## Computed defect formation energy, maximum shift of a host atom and outward shift of the neighbours for point defects in crystals that contain antimony

The following table contains calculated defect formation energy, maximum shift of a host atom and outward shift of the neighbours for 10 point defects in crystals that contain antimony. The calculations were done with MACE-MPA-0 in MACE.

| crystal | crystal structure | defect | defect formation energy (eV) | max. shift of a host atom (Å) | mean outward shift of neighbours (Å) |
|---|---|---|---|---|---|
| Pb5Sb | R32 | Pb-on-Sb antisite, cell of 24 atoms | 0.082 | 0.055 | 0.0 |
| InBiSbAs | R3m | Bi-on-As antisite, cell of 28 atoms | 0.030 | 0.303 | 0.2 |
| In5SbAs3P | Cm | As vacancy (site 2 of 3), cell of 29 atoms | 1.709 | 0.820 | -0.5 |
| GaIn4SbAs4 | R3m | As-on-In antisite (site 2 of 4), cell of 30 atoms | 1.426 | 0.050 | 0.0 |
| GaBSb2 | R3m | Sb vacancy (next to 1 B and 3 Ga), cell of 27 atoms | 0.452 | 0.711 | -0.4 |
| In4Sb3P | P-43m | In-on-Sb antisite, cell of 32 atoms | 0.848 | 0.101 | 0.0 |
| Sr2AlSbO6 | Fm-3m | Sr vacancy, cell of 39 atoms | 7.975 | 0.105 | 0.1 |
| GaAlSb2 | P3m1 | Sb-on-Ga antisite, cell of 36 atoms | 1.054 | 0.206 | 0.2 |
| In6SbAsP4 | Pm | Sb-on-In antisite (site 1 of 6), cell of 24 atoms | 1.320 | 0.095 | 0.1 |
| PbSb2S3O3 | Cm | O vacancy (site 1 of 2), cell of 26 atoms | 2.431 | 0.698 | 0.1 |

The maximum shifts of a host atom show no clear dependence on the defect formation energies in this table. The Sr vacancy in Sr2AlSbO6 has the highest defect formation energy in the table, at 7.975 eV, while the lowest defect formation energy, 0.030 eV, belongs to the Bi-on-As antisite in InBiSbAs. Defect energies refer to neutral defects, with atoms exchanged with the pure elements.